# Crystals that contain aluminium, calculated formation energy and minimum direct gap

Calculated formation energy and minimum direct gap of 9 crystals that contain aluminium (r2SCAN, GPAW). The formula alone gives the mean atomic mass. It is not a calculated result.

```
crystal	structure	mean atomic mass (u)	formation energy (eV/atom)	minimum direct gap (eV)
ScAlN2	P-4m2	25.0	-1.61	3.4
Mg3Al2S6	R3	29.0	-1.48	3.7
AlGa5N6	P3m1	38.3	-0.78	2.6
ScAlCdTe4	I-4	99.2	-0.77	1.9
AlGa2AsP2	I-4m2	50.5	-0.56	1.8
Al3Ru	P4_2/mnm	45.5	-0.52	1.0
Al3SbAs2	I-4m2	58.8	-0.48	1.6
AlAuTe2	I-42d	119.8	-0.36	0.8
Al3Ga2Sb5	Imm2	82.9	-0.26	1.3
```

Al3Ga2Sb5 has the highest formation energy (−0.26 eV/atom), ScAlN2 the lowest formation energy (−1.61 eV/atom). On the whole, the formation energy is lower where the minimum direct gap is larger. Mg3Al2S6 is an exception: its minimum direct gap is larger than that of ScAlN2 (3.7 eV against 3.4 eV), yet its formation energy is higher (−1.48 eV/atom against −1.61 eV/atom).